# Tabulated formation energy, net spin moment per atom and density for crystals of space group C2/m

In the table that follows, 17 crystals of space group C2/m are listed together with their formation energy, net spin moment per atom and density, as calculated with PBE in VASP 6.6.1.

\begin{tabular}{lrrr}
\hline
crystal & formation energy (eV/atom) & net moment per atom (μB) & density (g/cm³) \\
\hline
Na2VF6 & -2.837 & 0.11 & 2.7 \\
Ti3WO8 & -2.732 & 0.10 & 5.7 \\
LaGdCu2O4 & -2.342 & 0.88 & 5.8 \\
V3CrO8 & -2.271 & 0.42 & 4.6 \\
PtMoPb2Cl12 & -0.869 & 0.12 & 3.7 \\
FeCuPt2O4 & -0.697 & 0.14 & 10.7 \\
TaMnSi4 & -0.332 & 0.11 & 7.3 \\
ZnNi2Pt3 & -0.235 & 0.29 & 15.4 \\
Fe2CoNi3Pt2 & -0.123 & 1.26 & 12.2 \\
Mn3FeTe4 & -0.065 & 0.14 & 6.8 \\
Co3Bi2Te2 & -0.023 & 0.20 & 8.8 \\
Fe6Co & -0.014 & 2.31 & 8.1 \\
FeCo & -0.012 & 2.16 & 8.4 \\
Fe3Ni2 & 0.010 & 1.80 & 8.3 \\
Fe5Ni2 & 0.017 & 2.01 & 8.2 \\
Mn2Fe3 & 0.082 & 1.66 & 8.2 \\
Ni5Au2 & 0.088 & 0.38 & 12.6 \\
\hline
\end{tabular}

Of all entries, the net spin moment per atom of Fe6Co is the largest, with 2.31 μB. The net spin moment per atom of Ti3WO8 is the smallest, with 0.10 μB. Crystals with a higher formation energy tend to have a larger net spin moment per atom as well. An exception is provided by Mn3FeTe4 and LaGdCu2O4. The formation energy is higher for Mn3FeTe4, at -0.065 eV/atom compared with -2.342 eV/atom, yet the net spin moment per atom of Mn3FeTe4 is smaller, at 0.14 μB compared with 0.88 μB. The mean net spin moment per atom is 1.44 μB among the 8 crystals that contain iron and 0.29 μB among the remaining ones.